### Films that contain nitrogen: density of states near the Fermi level and work function

The 8 films that contain nitrogen in the following table were each treated with optB86b-vdW in VASP 6.6.1, and the table shows the calculated density of states near the Fermi level and work function. Structural relaxation was done beforehand, with PBE.

\begin{tabular}{lrrrr}
\hline
crystal & crystal structure & film & DOS within 0.2 eV of the Fermi level (states/eV per atom) & work function (eV) \\
\hline
AlWN2(11-20) & P3m1 & 9.0 Å & 0.27 & 3.89 \\
TiNbCN(11-20) & R3m & 9.3 Å & 0.38 & 3.80 \\
ZrTiN2(010) & Pmmn & 6.7 Å & 0.40 & 2.78 \\
Ti2NbN3(001) & I4/mmm & 19.4 Å & 0.46 & 3.48 \\
NbN(10-10) & NiAs type & 12.9 Å & 0.47 & 3.86 \\
Nb2CN(100) & Imm2 & 9.0 Å & 0.63 & 4.19 \\
Ti2CN(10-10) & R-3m & 5.2 Å & 0.67 & 4.16 \\
Ti2N(100) & rutile & 12.4 Å & 0.89 & 3.49 \\
\hline
\end{tabular}

The highest density of states near the Fermi level here is that of Ti2N(100), 0.89 states/eV per atom, and the lowest is found for AlWN2(11-20), 0.27 states/eV per atom. Knowing the work function of a crystal in this table tells us little about its density of states near the Fermi level. Ti2NbN3(001) and Ti2N(100) have nearly the same work function (3.48 eV and 3.49 eV), but clearly different values of density of states near the Fermi level: 0.46 states/eV per atom and 0.89 states/eV per atom.